**Calculated maximum atomic spin moment and gap between filled and empty levels for point defects in crystals that contain arsenic**

The numbers below are calculated, not measured. They give maximum atomic spin moment and gap between filled and empty levels for 6 point defects in crystals that contain arsenic, from PBE runs in Quantum ESPRESSO.

```
crystal     crystal structure                               defect  max. spin moment of an atom (μB)  gap between filled and empty levels (eV)
NaScAg2As2              P-62m           Zr-doped, cell of 36 atoms                             0.225                                     0.000
Cu3AsS4                Pmn2_1           Co-doped, cell of 32 atoms                             1.629                                     0.000
TaAsO5                 P4/nmm         Ta vacancy, cell of 27 atoms                             1.221                                     0.000
Al2AsP                  P-4m2  Al-on-As antisite, cell of 32 atoms                             0.254                                     0.034
KMg3ZnAsO3               Amm2           Si-doped, cell of 36 atoms                             0.237                                     0.147
Mg2As2O7                 C2/m                              7.14% P                             0.363                                     0.310
```

Group the crystals by whether they contain oxygen. The 3 that do have a mean gap between filled and empty levels of 0.152 eV. The others come to 0.011 eV. Sorting by gap between filled and empty levels doesn't put the maximum atomic spin moments in any clear order.